Calculated distance to the site's neighbours, maximum gap near the Fermi level and change in volume per atom for 10 point defects in crystals that contain tungsten (GFN1-xTB, tblite).

```
crystal	crystal structure	defect	mean distance to neighbours (Å)	max. gap near the Fermi level (eV)	change in volume (%)
WMo2Se3S3	Cm	Sb-doped, cell of 27 atoms	2.85	0.882	-1.60
WMoSe4	P-6m2	Sb-doped, cell of 24 atoms	2.79	0.415	-2.79
W3MoSe4S4	P-6m2	As-doped, cell of 36 atoms	2.61	1.094	-1.84
WMoSe2S2	P3m1	As-doped, cell of 48 atoms	2.60	1.046	-1.43
WMo3Se8	Pmm2	Nb-doped, cell of 24 atoms	2.54	0.923	-2.84
WSeS	P-6m2	Mo-doped, cell of 36 atoms	2.54	0.801	0.04
WSe2	P6_3/mmc	As-doped, cell of 24 atoms	2.52	0.366	-3.04
WMoS4	P-6m2	11.1% Sc, −0.5% biaxial strain in the (0001) plane	2.42	0.505	-0.38
W2SeS3	P3m1	12.5% V	2.38	0.599	-1.92
WS2	P6_3/mmc	6.25% N, +3% biaxial strain in the (0001) plane	2.02	0.381	-0.21
```

Range of change in volume per atom: from −3.04 % for As-doped WSe2 up to 0.04 % for Mo-doped WSeS. The distance to the site's neighbours does not follow the change in volume per atom in any obvious way across these crystals.